### Calculated volume per atom and density of states near the Fermi level for crystals that contain copper

What follows is a table of 11 crystals that contain copper, each given with its volume per atom and density of states near the Fermi level. None of these figures was measured: they come from calculations with PBEsol, carried out in Quantum ESPRESSO 7.5.

| crystal | structure | volume per atom (Å³) | DOS within 0.2 eV of the Fermi level (states/eV per atom) |
|---|---|---|---|
| Sc2V2CuPt | P4/mmm | 15.89 | 0.9 |
| CoCu2Pt | R3m | 12.30 | 0.8 |
| ZrNiCu | P-62m | 14.43 | 0.7 |
| CuPd5As2P2 | Fmm2 | 17.44 | 0.6 |
| Cu2AgSn | P-6m2 | 17.28 | 0.4 |
| CuAu7 | Fm-3m | 16.38 | 0.3 |
| InCuO2 | P4mm | 11.94 | 0.3 |
| Cu4Ag3 | I4/mmm | 13.60 | 0.3 |
| CuAg2 | I4/mmm | 14.91 | 0.3 |
| GaCuAg | I4mm | 14.38 | 0.2 |
| Ba2CuO3 | Immm | 16.74 | 0.1 |

The spread in volume per atom is bounded by InCuO2, at 11.94 Å³, and CuPd5As2P2, at 17.44 Å³. Knowing the volume per atom of one of these crystals says little about its density of states near the Fermi level. A close match in volume per atom does not guarantee a close match in density of states near the Fermi level. ZrNiCu and GaCuAg lie at 14.43 Å³ and 14.38 Å³ in the one, yet at 0.7 states/eV per atom and 0.2 states/eV per atom in the other.